### Mean nearest-neighbour distance and density of states near the Fermi level across crystals that contain cerium

Below are mean nearest-neighbour distance and density of states near the Fermi level of 11 crystals that contain cerium. None of the values is measured. They were computed in VASP 6.6.1 with PBEsol. Mean atomic mass comes from the chemical formula, not from the calculations.

```
crystal              mean atomic mass (u)  mean nearest-neighbour distance (Å)  DOS within 0.2 eV of the Fermi level (states/eV per atom)
CeB6 (Pm-3m)                        29.28                                 1.82                                                        0.8
CeCO (C2/m)                         56.04                                 1.98                                                        1.5
CeNi2Si2 (I4/mmm)                   62.74                                 2.46                                                        1.2
CeMg2 (cubic Laves)                 62.91                                 3.18                                                        2.8
CeCuPbO4 (I4mm)                     67.84                                 2.15                                                        0.1
CeBrCl2 (Pm)                        72.73                                 2.91                                                        1.8
CeCoSi (P4/nmm)                     75.71                                 2.52                                                        1.6
CeS (rock salt)                     86.09                                 2.80                                                        2.6
CeMoSi (P4/nmm)                     88.05                                 2.71                                                        2.3
LaCeCu4 (F-43m)                     88.87                                 2.77                                                        1.5
CeIn3Cd2Rh (P-4m2)                 116.04                                 2.86                                                        1.2
```

The trend is positive. A higher density of states near the Fermi level usually comes with a larger mean nearest-neighbour distance. CeCoSi and CeIn3Cd2Rh form an exception. CeCoSi has a higher density of states near the Fermi level (1.6 states/eV per atom against 1.2 states/eV per atom). Its mean nearest-neighbour distance is smaller all the same (2.52 Å against 2.86 Å). The tendency also breaks for CeCO and CeNi2Si2. CeCO leads in density of states near the Fermi level with 1.5 states/eV per atom to 1.2 states/eV per atom. Its mean nearest-neighbour distance of 1.98 Å is nonetheless smaller than the 2.46 Å found for CeNi2Si2. The mean nearest-neighbour distance spans from 1.82 Å for CeB6 to 3.18 Å for CeMg2.